We used Quantum ESPRESSO with PBE+D3(BJ) to calculate the formation energy and band gap of 16 crystals that contain strontium. The table shows what came out. The mean atomic mass in the table is not a calculated result, since it follows directly from the formula.

```
crystal                 mean atomic mass (u)  formation energy (eV/atom)  band gap (eV)
SrO10 (P4/mcc)                          22.5                      -0.428            0.0
BaSrO20 (P422)                          24.8                      -0.429            0.0
SrPbAsI (Pmm2)                         124.2                      -0.699            0.2
Sr3BiP (P-6m2)                         100.6                      -0.736            0.2
SrCdAsBr (Pmm2)                         88.7                      -0.968            0.0
SrCdAsCl (Pmm2)                         77.6                      -1.122            0.0
Sr2CdCu2Bi2O8 (I4/mmm)                  64.0                      -1.411            0.0
SrH4O3 (Pmc2_1)                         17.5                      -1.611            4.5
Rb4SrSe2F2 (P4/mmm)                     69.5                      -1.625            1.1
Sr2H3NO6 (P-62m)                        24.0                      -1.656            2.9
Sr2CaCu2Bi2O8 (I4/mmm)                  59.2                      -1.719            0.0
Na4SrS2F2 (P4/mmm)                      31.3                      -1.841            1.8
SrLi4Se2F2 (P4/mmm)                     34.6                      -1.927            1.6
SrS (rock salt)                         59.8                      -2.331            2.4
SrO (NiAs type)                         51.8                      -2.767            3.1
SrCaF4 (P4/nmm)                         33.9                      -3.701            5.5
```

The formation energy ranges from -3.701 eV/atom for SrCaF4 up to -0.428 eV/atom for SrO10. When we compare the formation energy with the band gap, we see that a higher formation energy usually comes with a smaller band gap. SrH4O3 and SrLi4Se2F2 depart from this pattern. The formation energy is higher for SrH4O3 (-1.611 eV/atom) than for SrLi4Se2F2 (-1.927 eV/atom), yet the band gap of SrH4O3, at 4.5 eV, is larger than the 1.6 eV found for SrLi4Se2F2. Likewise, for SrPbAsI and Sr2CdCu2Bi2O8 the formation energy is higher for SrPbAsI (-0.699 eV/atom against -1.411 eV/atom), but the band gap does not go along with it: 0.2 eV for SrPbAsI is larger than 0.0 eV for Sr2CdCu2Bi2O8. For the 4 crystals in the table that contain fluorine, the mean formation energy comes to -2.273 eV/atom. For all the others it is -1.323 eV/atom.